Table: maximum zone-centre phonon frequency without LO shift, minimum optical phonon frequency, formation energy and mean nearest-neighbour distance for crystals that contain tellurium

Below are 8 crystals that contain tellurium with their maximum zone-centre phonon frequency without LO shift, minimum optical phonon frequency, formation energy and mean nearest-neighbour distance, each calculated in UPET 0.3.1 using PET-OMat-S.

| crystal | max. phonon at Γ, no LO shift (cm⁻¹) | min. optical phonon at Γ (cm⁻¹) | formation energy (eV/atom) | mean nearest-neighbour distance (Å) |
|---|---|---|---|---|
| Cu8Te3SeS4 (Cmm2) | 351.38 | −109.15 | 0.1276 | 2.3945 |
| MgZnTe2 (P3m1) | 251.45 | 37.12 | −0.6601 | 2.7165 |
| Hf2SiGeTe8 (Pmmm) | 255.75 | −97.81 | −0.2149 | 2.8143 |
| Mg4TeSe3 (Pm-3m) | 262.06 | 53.05 | −1.0873 | 2.8213 |
| EuCdTeS (R3m) | 178.73 | 44.80 | −1.1090 | 2.9238 |
| Cd2SnTeSe2 (Imm2) | 121.97 | −31.88 | −0.3981 | 2.9253 |
| Mg3ZnTe4 (Pm-3m) | 174.90 | −47.28 | −0.6422 | 2.9680 |
| CdPbTeSe (R3m) | 126.83 | 43.45 | −0.4235 | 3.0075 |

The minimum optical phonon frequency is highest for Mg4TeSe3, at 53.05 cm⁻¹, and lowest for Cu8Te3SeS4, at −109.15 cm⁻¹. A higher minimum optical phonon frequency mostly comes with a lower formation energy. Not every pair follows the rule. The minimum optical phonon frequency of Mg4TeSe3 is higher than that of EuCdTeS, 53.05 cm⁻¹ against 44.80 cm⁻¹, yet its formation energy, −1.0873 eV/atom, is higher than that of EuCdTeS, −1.1090 eV/atom.

The table lists imaginary frequencies as negative numbers. Where one appears, the structure is not stable in this form.